UPET calculations at the PET-MAD-S 1.6 level supplied the Young's modulus and mean nearest-neighbour distance of the 8 crystals of space group P4/mmm collected here. Mean atomic masses are fixed by the formula alone and are not outputs of the calculations.

```
crystal     Young's modulus (GPa)  mean nearest-neighbour distance (Å)  mean atomic mass (u)
TaRuCN                      188.7                               2.1664                    77
Sc2GaN3                     365.5                               2.1718                    34
TaNbC2                      340.2                               2.2376                    74
SrAlS2F                     152.2                               2.3395                    40
TaNbSi2                     152.3                               2.5559                    83
TaNbGe2                     141.7                               2.6110                   105
BaSrLi2Br6                   46.6                               2.7700                    72
Cs2BrF                       18.9                               3.4326                    91
```

- Where the mean nearest-neighbour distance is larger, the Young's modulus is usually lower.
- The rule does not hold for every pair. Sc2GaN3 has a larger mean nearest-neighbour distance than TaRuCN (2.1718 Å against 2.1664 Å), yet a higher Young's modulus (365.5 GPa against 188.7 GPa).
- Down a group, the Young's modulus declines at each step in this series: TaNbC2 340.2 GPa, TaNbSi2 152.3 GPa, TaNbGe2 141.7 GPa.
- A close match in mean nearest-neighbour distance does not guarantee one in Young's modulus. TaRuCN (2.1664 Å) and Sc2GaN3 (2.1718 Å) show this, with Young's moduli of 188.7 GPa and 365.5 GPa.
- Cs2BrF has the lowest Young's modulus in the set, 18.9 GPa, while that of Sc2GaN3 is the highest, at 365.5 GPa.